**Volume per atom and density of states near the Fermi level of crystals of space group P2/m**

Below are 10 crystals of space group P2/m. For each, the volume per atom and density of states near the Fermi level are given. The values come from r2SCAN calculations in the unnamed plane-wave code.

| crystal | volume per atom (Å³) | DOS within 0.2 eV of the Fermi level (states/eV per atom) |
|---|---|---|
| ZnSnPb2Te4 | 31.20 | 0.12 |
| ZrNbMo2N4 | 10.71 | 0.31 |
| TaWMo2 | 16.19 | 0.38 |
| WMo3N4 | 9.98 | 0.44 |
| NaCr2S4 | 19.82 | 0.45 |
| NaW2S4 | 19.36 | 0.56 |
| Ta3Ag | 17.78 | 0.86 |
| HfNbMo2 | 17.42 | 0.99 |
| ZrNbMo2 | 17.55 | 1.05 |
| TiNbMo2 | 16.27 | 1.09 |

The density of states near the Fermi level does not predict the volume per atom here. No clear tendency is visible. One element moves down its group in the series TiNbMo2 1.09 states/eV per atom, ZrNbMo2 1.05 states/eV per atom, HfNbMo2 0.99 states/eV per atom. The density of states near the Fermi level decreases at every step.